Calculated formation energy, maximum zone-centre phonon frequency without LO shift, shear modulus and elastic constant C44 of crystals that contain aluminium

The table covers 16 crystals that contain aluminium. Each row gives formation energy, maximum zone-centre phonon frequency without LO shift, shear modulus and elastic constant C44 as calculated with MACE-MPA-0, using MACE.

```
crystal,formation energy (eV/atom),"max. phonon at Γ, no LO shift (cm⁻¹)",shear modulus (GPa),C44 (GPa)
Al7NiPt2Ru4 (P4mm),-0.79,363,94,99.3
Al2CuRu (P4mm),-0.50,348,83,86.4
Al3Mo (I4/mmm),-0.32,325,82,113.1
ZrZn2Al (P4/mmm),-0.40,284,78,89.8
VAlC2 (P6_3mc),0.03,654,77,69.6
Al4CoPtRh2 (P4/mmm),-0.92,351,73,96.7
AlInO3 (R-3c),-2.35,667,50,77.7
Al3Cu3Ir2 (P-6m2),-0.35,380,43,28.7
Al4As3P (R3m),-0.51,410,37,32.7
MgAlAu2 (P6_3/mmc),-0.49,269,35,29.5
Al2GaCu2 (P3m1),-0.14,306,35,35.9
Al4Ga2As5P (P3m1),-0.46,389,34,28.4
MnAlAgPt (F-43m),-0.38,239,26,71.5
AlGa3Sb3As (R3m),-0.20,326,26,22.8
Ti3AlCu4 (Im-3m),-0.08,261,24,75.7
Al2In3BiAs4 (R3m),-0.19,330,16,14.3
```

- On the whole, the elastic constant C44 rises with the shear modulus: where the shear modulus is higher, the elastic constant C44 tends to be higher too.
- Al3Cu3Ir2 and Ti3AlCu4 go against this: Al3Cu3Ir2 has the higher shear modulus (43 GPa against 24 GPa), yet its elastic constant C44 is lower, 28.7 GPa against 75.7 GPa.
- Al2In3BiAs4 has the lowest elastic constant C44, 14.3 GPa, and Al3Mo the highest, 113.1 GPa.